## A computational survey of minimum direct gaps in crystals of space group P4/nmm

This table collects LAK results for the minimum direct gaps of 7 crystals of space group P4/nmm. I performed the calculations with VASP. The geometries come from an earlier relaxation with rev-vdW-DF2, not from the method used for the properties. The mean atomic mass is taken from the formula of each crystal and does not come from the computations.

| crystal | minimum direct gap (eV) | mean atomic mass (u) |
|---|---|---|
| Pb2SeS | 1.0 | 131.36 |
| ZnPtO2 | 1.3 | 73.11 |
| MgSn2O3 | 2.1 | 51.62 |
| Cd2SeS | 1.4 | 83.96 |
| PbO | 2.6 | 111.60 |
| GePbO2 | 2.1 | 77.96 |
| ZnPbO2 | 2.2 | 76.14 |

In these data, knowing the minimum direct gap of a crystal says little about its mean atomic mass. At the upper end of the minimum direct gap values lies PbO with 2.6 eV. At the lower end lies Pb2SeS with 1.0 eV.